# Computed surface energy and minimum direct gap for films that contain antimony

Each row of the table is one of 8 films that contain antimony, and the columns give the surface energy and minimum direct gap. These values were obtained by calculation with r2SCAN+D3(BJ) in the unnamed plane-wave code.

\begin{tabular}{lrrrr}
\hline
crystal & crystal structure & film & surface energy (J/m²) & minimum direct gap (eV) \\
\hline
Al2SbP(11-20) & R3m & 14.4 Å & 0.77 & 1.223 \\
GaHgSbTe(11-20) & R3m & 6.6 Å & 0.44 & 0.879 \\
LaSbO4(010) & Pbcn & 12.9 Å & 1.19 & 3.496 \\
In6SbAs2P3(10-10) & P31m & 13.0 Å & 0.65 & 1.209 \\
LiSbO3(11-20) & R-3 & 5.2 Å & 1.28 & 2.624 \\
SrCaSbI(110) & P4/mmm & 13.2 Å & 0.36 & 0.710 \\
Ga3Sb2P(010) & Imm2 & 18.7 Å & 0.70 & 0.690 \\
Li9Bi2Sb(001) & Immm & 21.0 Å & 0.75 & 1.031 \\
\hline
\end{tabular}

As a rough rule, crystals with a higher surface energy also tend to have a larger minimum direct gap. The trend breaks for Ga3Sb2P(010) and GaHgSbTe(11-20): Ga3Sb2P(010) has a higher surface energy (0.70 J/m², against 0.44 J/m² for GaHgSbTe(11-20)), but the minimum direct gap of Ga3Sb2P(010) is smaller, at 0.690 eV against 0.879 eV.